### Computed shear modulus and mean nearest-neighbour distance of selected crystals with the cubic perovskite structure

The table lists the shear modulus and mean nearest-neighbour distance of 9 crystals with the cubic perovskite structure, calculated with rev-vdW-DF2 in CP2K 2026.2.

```
crystal,shear modulus (GPa),mean nearest-neighbour distance (Å)
SrGeO3,118.41,2.0937
CaGeO3,118.21,2.0518
BaGeO3,107.77,2.1640
SrHfO3,106.56,2.2248
SrZrO3,94.92,2.2572
SrSnO3,90.07,2.2314
SrTaO3,88.48,2.1817
CsCdBr3,14.18,3.0091
RbCdBr3,12.95,2.9897
```

For most pairs of crystals in the table, the one with the larger mean nearest-neighbour distance has the lower shear modulus. One deviation concerns SrZrO3 and SrTaO3: with 2.2572 Å against 2.1817 Å, SrZrO3 has the larger mean nearest-neighbour distance, yet its shear modulus, 94.92 GPa, is higher than the 88.48 GPa of SrTaO3. The mean shear modulus is 114.80 GPa over the 3 entries that contain germanium and 67.86 GPa over all other entries. Descending the group in the series CaGeO3 118.21 GPa, SrGeO3 118.41 GPa, BaGeO3 107.77 GPa does not change the shear modulus in a consistent direction.